For 7 point defects in crystals that contain thallium, the distance to the site's neighbours, substitution energy and change in volume per atom were calculated with PET-OMAD-S. The calculations were done in UPET 0.3.1. The table shows the results.

```
crystal	crystal structure	defect	mean distance to neighbours (Å)	substitution energy (eV)	change in volume (%)
TlBiSeS	R3m	Pt-doped, cell of 28 atoms	2.74	1.606	-2.3
Li6Tl5Cd	P3m1	Zn-doped, cell of 36 atoms	3.09	0.305	-1.8
Zr3Tl	Pm-3n	Au-doped, cell of 32 atoms	3.05	-0.990	-0.9
InTlP2	Cm	Cd-doped, −2% biaxial strain in the (11-20) plane, cell of 36 atoms	2.54	0.692	-0.1
Tl2BiSbTe4	P-1	Zn-doped, cell of 32 atoms	3.14	0.785	-0.1
TlMo6Se8	R-3	Br-doped, cell of 30 atoms	2.55	-0.263	0.8
LiTlNi2	P6_3/mmc	Cd-doped, cell of 24 atoms	2.56	0.439	2.5
```

The change in volume per atom does not show a clear connection to the substitution energy here. Pt-doped TlBiSeS has a substitution energy of 1.606 eV. This is the highest substitution energy in the table. Au-doped Zr3Tl has the lowest substitution energy, at -0.990 eV.

The defect energies assume exchange of atoms with the pure elements. The defects themselves are neutral.